## Formation energies of crystals of three elements from calculation

The following table gives calculated values of formation energies for 11 crystals of three elements. The calculations were carried out in VASP at the PBE level. The mean atomic mass listed for each crystal follows from its formula alone and does not come from the calculations.

\begin{tabular}{lrrr}
\hline
crystal & structure & mean atomic mass (u) & formation energy (eV/atom) \\
\hline
CdSnO2 & I4mm & 65.78 & -1.187 \\
Sr2Cu6P5 & I4/mmm & 54.72 & -0.461 \\
SmVC2 & P6\_3/mmc & 56.33 & -0.321 \\
LaMnGe3 & P6\_3/mmc & 82.35 & -0.456 \\
CsCuI3 & P6\_3/mmc & 115.43 & -0.756 \\
Mn4Al13Si4 & F-43m & 32.52 & -0.224 \\
Ga3BiAs2 & I-4m2 & 94.67 & -0.174 \\
Ge2Pb2C & Cm & 114.33 & 0.576 \\
Ti3AlB2 & P6\_3/mmc & 32.03 & -0.351 \\
Ho3Co3As5 & C2/m & 95.11 & -0.665 \\
YMn4Si4 & P4\_2/n & 46.78 & -0.352 \\
\hline
\end{tabular}

In the present set, the mean atomic mass varies without any clear dependence on the formation energy. The formation energy of Ge2Pb2C, 0.576 eV/atom, is the highest in the set, whereas that of CdSnO2, −1.187 eV/atom, is the lowest.